Here 6 films with (110) faces that contain platinum appear with their mean nearest-neighbour distance and surface energy, each computed with PET-MAD-S 1.6 using UPET 0.3.1.

| crystal | crystal structure | film | mean nearest-neighbour distance (Å) | surface energy (J/m²) |
|---|---|---|---|---|
| PtIr4(110) | I4/m | 12.9 Å | 2.65 | 3.03 |
| HfPtGe(110) | half-Heusler | 10.8 Å | 2.61 | 2.12 |
| Pt5Rh(110) | P4/mmm | 5.8 Å | 2.70 | 2.06 |
| Al2Pt(110) | antifluorite | 16.8 Å | 2.52 | 1.43 |
| Ga2Pt(110) | antifluorite | 4.2 Å | 2.50 | 1.12 |
| NiPtSi2(110) | P4mm | 6.9 Å | 2.35 | 0.82 |

A larger mean nearest-neighbour distance tends to go with a higher surface energy. Pt5Rh(110) breaks the pattern relative to PtIr4(110). Its mean nearest-neighbour distance is larger (2.70 Å against 2.65 Å), and still its surface energy is lower (2.06 J/m² against 3.03 J/m²). Of all entries, PtIr4(110) reaches the highest surface energy (3.03 J/m²), while NiPtSi2(110) stays at the lowest (0.82 J/m²).